### Calculated Young's modulus, Grüneisen parameter and elastic constant C11 for crystals of two elements

Below are the Young's modulus, Grüneisen parameter and elastic constant C11 for 10 crystals of two elements. All values are my own calculations, done with PET-OMAD-S in UPET.

| crystal | Young's modulus (GPa) | Grüneisen parameter at 300 K | C11 (GPa) |
|---|---|---|---|
| ZrHg3 (Cu3Au type) | 82.6 | 2.452 | 127.95 |
| BeF2 (P3_121) | 47.8 | 0.569 | 44.35 |
| TiGa (P4/mmm) | 156.0 | 1.505 | 175.61 |
| ZnTe (wurtzite) | 60.1 | 1.025 | 81.65 |
| PdSb (NiAs type) | 79.8 | 2.084 | 139.02 |
| PtBi2 (Pa-3) | 74.5 | 1.703 | 125.64 |
| LiCd (Fd-3m) | 45.8 | 1.560 | 49.00 |
| RuS2 (Pa-3) | 291.4 | 1.468 | 397.44 |
| PbSe (rock salt) | 56.4 | 2.177 | 123.68 |
| ScGa3 (Cu3Au type) | 100.2 | 1.883 | 134.23 |

Sorting by Young's modulus roughly sorts by elastic constant C11 too, since higher Young's moduli tend to come with higher elastic constants C11. I note ZrHg3 against PdSb as an exception: the Young's modulus is 82.6 GPa vs. 79.8 GPa, so the Young's modulus of ZrHg3 is higher, while its elastic constant C11, 127.95 GPa, is lower than the 139.02 GPa I get for PdSb. Of all entries, RuS2 comes out with the highest elastic constant C11 (397.44 GPa). The lowest elastic constant C11 is that of BeF2, at 44.35 GPa.